**Calculated outward shift of the neighbours and maximum shift of a host atom across selenium vacancies in crystals that contain sulfur**

Calculations with r2SCAN+D3(BJ) in VASP supply the outward shift of the neighbours and maximum shift of a host atom of the 9 selenium vacancies in crystals that contain sulfur gathered in the following table.

```
crystal      crystal structure                                       defect  mean outward shift of neighbours (Å)  max. shift of a host atom (Å)
ZrPtSe2S2                 P3m1  Se vacancy (next to 3 Pt), cell of 23 atoms                                   0.0                           0.05
HfSeS                    P-3m1                 Se vacancy, cell of 23 atoms                                   0.0                           0.05
Hf2Se3S                   P3m1   Se vacancy (site 2 of 3), cell of 23 atoms                                   0.1                           0.06
TaWSeS3                   P3m1                 Se vacancy, cell of 23 atoms                                  −0.1                           0.07
WMoSe2S2                    Cm   Se vacancy (site 2 of 4), cell of 23 atoms                                  −0.1                           0.07
NbWSe2S2                 P-6m2                 Se vacancy, cell of 23 atoms                                  −0.1                           0.09
Bi3Sb3Se4S2               P3m1   Se vacancy (site 1 of 4), cell of 35 atoms                                  −0.2                           0.41
Sn2SeS3                   P3m1                 Se vacancy, cell of 23 atoms                                   0.0                           0.62
TiMoSeS3                  P3m1                 Se vacancy, cell of 23 atoms                                   0.2                           0.66
```

For the 3 crystals that contain tungsten, the maximum shift of a host atom averages 0.08 Å, whereas the other crystals average 0.31 Å. Within this set, knowing the outward shift of the neighbours gives no clear indication of the maximum shift of a host atom.